Crystals that contain cobalt: mean nearest-neighbour distance, formation energy and net spin moment per atom

Here are 10 crystals that contain cobalt with their mean nearest-neighbour distance, formation energy and net spin moment per atom, all calculated with revTPSS in VASP.

```
crystal            mean nearest-neighbour distance (Å)  formation energy (eV/atom)  net moment per atom (μB)
Fe2CoSi (F-43m)                                 2.3994                       -0.46                       1.2
Fe2CoGe (F-43m)                                 2.4429                       -0.26                       1.3
CoMo (CsCl type)                                2.5787                        0.24                       1.1
FeCo (CsCl type)                                2.4314                       -0.09                       2.3
CoPd (R-3m)                                     2.6094                        0.16                       0.0
Fe3Co2Pt (P4/mmm)                               2.4639                       -0.10                       2.1
AlCo (CsCl type)                                2.4438                       -0.61                       0.0
Fe2CoPb (F-43m)                                 2.5994                        0.32                       1.5
CoPt (R-3m)                                     2.6156                        0.03                       0.0
CoRh (R-3m)                                     2.5647                        0.09                       0.0
```

CoPt has the largest mean nearest-neighbour distance in the table, 2.6156 Å, and Fe2CoSi the smallest, 2.3994 Å. As a rule, though not a strict one, a crystal with a higher formation energy also has a larger mean nearest-neighbour distance. Against this tendency, CoMo has a higher formation energy than CoPt (0.24 eV/atom against 0.03 eV/atom) and yet a smaller mean nearest-neighbour distance (2.5787 Å against 2.6156 Å). I find the same kind of exception when I compare FeCo with AlCo. With -0.09 eV/atom against -0.61 eV/atom, FeCo has the higher formation energy, and still its mean nearest-neighbour distance is smaller: 2.4314 Å, where AlCo gives 2.4438 Å.